Crystals that contain hafnium compared by density and volume per atom

We ran PBEsol calculations in VASP 6.6.1 for 10 crystals that contain hafnium, and the table gives their density and volume per atom. Mean atomic masses are listed for reference. They follow from the formula alone.

| crystal | structure | density (g/cm³) | volume per atom (Å³) | mean atomic mass (u) |
|---|---|---|---|---|
| Hf2NbO6 | P-3m1 | 9.7 | 10.406 | 61 |
| KYHf2O6 | P4/mmm | 7.3 | 13.255 | 58 |
| HfNb3O8 | C222 | 6.6 | 12.212 | 49 |
| HfTi7N8 | P2/m | 6.8 | 9.586 | 39 |
| ZrHf5Ga2N2 | Cm | 11.9 | 16.120 | 115 |
| Li2HfPbSe4 | Pmm2 | 6.5 | 22.857 | 89 |
| Hf4Ni4SiPb3 | P-43m | 12.2 | 18.196 | 133 |
| HfWB2 | Amm2 | 14.2 | 11.228 | 96 |
| Hf2Ag | Cmmm | 13.2 | 19.493 | 155 |
| HfTiO4 | I4_1md | 7.1 | 11.346 | 48 |

Crystals with a larger volume per atom mostly have a higher mean atomic mass as well. The tendency does not hold for KYHf2O6 and HfWB2. The volume per atom of KYHf2O6 is larger, at 13.255 Å³ against 11.228 Å³, but its mean atomic mass is lower: 58 u against 96 u.

HfNb3O8 and Hf2NbO6 also go against the tendency. The volume per atom of HfNb3O8 is larger, at 12.212 Å³ compared with 10.406 Å³ for Hf2NbO6, but its mean atomic mass is lower, with 49 u against 61 u. Li2HfPbSe4 tops the table in volume per atom with 22.857 Å³, while HfTi7N8 comes last with 9.586 Å³. A close match in volume per atom does not mean a close mean atomic mass: HfWB2 (11.228 Å³, 96 u) and HfTiO4 (11.346 Å³, 48 u) show this.